**Calculated mean nearest-neighbour distance, density and formation energy of crystals of space group R3m**

The table lists mean nearest-neighbour distance, density and formation energy for 20 crystals of space group R3m, calculated with PBEsol in VASP 6.6.1. Calculations of this type leave open whether these crystals can all be made. Some of them have so far existed only on paper.

| crystal | mean nearest-neighbour distance (Å) | density (g/cm³) | formation energy (eV/atom) |
|---|---|---|---|
| Zr2Hf3B4N | 2.3566 | 9.60 | -0.767 |
| Ge2SnPb5C2 | 2.5475 | 8.86 | 0.833 |
| Hg5TeSe2S2 | 2.6186 | 7.84 | -0.155 |
| YAgTeO | 2.5108 | 7.03 | -1.434 |
| Al2Ga3Bi2N3 | 2.1024 | 6.97 | -0.209 |
| HfTi6C2N5 | 2.1237 | 6.78 | -1.659 |
| ZnSnN2 | 2.0387 | 6.51 | 0.021 |
| YSc2In2N5 | 2.2890 | 6.43 | -1.118 |
| CoNiSi2Ge2 | 2.3443 | 6.43 | -0.352 |
| Cu2SeBr | 2.3397 | 5.67 | -0.242 |
| Ga7Sb6As | 2.6019 | 5.54 | -0.134 |
| GaB3SbAs3 | 2.1786 | 5.53 | 0.190 |
| AlIn6Sb7 | 2.7874 | 5.49 | -0.069 |
| Al3Ga4InSb8 | 2.6638 | 5.08 | -0.098 |
| MgCu3HgS5 | 2.2758 | 4.95 | -0.383 |
| Ga2In2AsP3 | 2.4356 | 4.77 | -0.240 |
| CaLuB6C6 | 1.6534 | 4.37 | -0.038 |
| AlSb6As3P4 | 2.5761 | 4.35 | 0.123 |
| Sc2AlBN4 | 2.0528 | 4.23 | -1.018 |
| MgSO | 1.8783 | 2.79 | -1.297 |

Zr2Hf3B4N has the highest density, at 9.60 g/cm³. MgSO has the lowest, at 2.79 g/cm³. No clear relation between density and mean nearest-neighbour distance is seen in this table.